Listed are 9 crystals that contain iridium with their elastic constant C12, Poisson's ratio and Debye temperature, all calculated with r2SCAN as implemented in GPAW 26.7.0.

\begin{tabular}{lrrr}
\hline
crystal & C12 (GPa) & Poisson's ratio & elastic Debye temperature (K) \\
\hline
IrSi2 (fluorite) & 187 & 0.44 & 226 \\
Al2Ir (antifluorite) & 125 & 0.37 & 307 \\
HfIr (P4/mmm) & 146 & 0.36 & 258 \\
ZnIr (CsCl type) & 189 & 0.32 & 334 \\
AlIr (CsCl type) & 204 & 0.32 & 391 \\
VIr (P4/mmm) & 133 & 0.31 & 404 \\
LiIr2Si (Heusler) & 140 & 0.27 & 444 \\
TaIr3 (Cu3Au type) & 228 & 0.23 & 433 \\
NbIr3 (Cu3Au type) & 219 & 0.23 & 458 \\
\hline
\end{tabular}

The Debye temperatures span 226 K (IrSi2) to 458 K (NbIr3). The Debye temperature tends to run against the Poisson's ratio: a higher Poisson's ratio usually comes with a lower Debye temperature. The tendency does not hold for Al2Ir and HfIr. With a higher Poisson's ratio (0.37 against 0.36), Al2Ir still has a higher Debye temperature (307 K against 258 K).